In this table you will find 7 crystals of space group P-42m. I computed their transverse speed of sound, shear modulus and mean nearest-neighbour distance with PET-OMat-S, running UPET 0.3.1.

| crystal | transverse speed of sound (km/s) | shear modulus (GPa) | mean nearest-neighbour distance (Å) |
|---|---|---|---|
| ScAlGa2N4 | 4.094 | 76.0 | 1.959 |
| ScGaB2N4 | 3.337 | 48.6 | 1.745 |
| Li2HgI4 | 1.008 | 4.5 | 2.804 |
| ZnIn2S4 | 2.326 | 21.9 | 2.412 |
| Ga4Sb2AsP | 2.616 | 34.4 | 2.514 |
| MgZn2CdSe4 | 2.139 | 21.4 | 2.534 |
| Si2Ge5C | 3.425 | 53.5 | 2.227 |

The mean nearest-neighbour distance ranges from 1.745 Å for ScGaB2N4 up to 2.804 Å for Li2HgI4. As a rough rule, the higher the transverse speed of sound, the smaller the mean nearest-neighbour distance, with some exceptions. Compare ScAlGa2N4 and ScGaB2N4. The transverse speed of sound is 4.094 km/s for ScAlGa2N4 and 3.337 km/s for ScGaB2N4, the mean nearest-neighbour distance 1.959 Å and 1.745 Å. Here the crystal with the higher transverse speed of sound has the larger mean nearest-neighbour distance, contrary to the trend.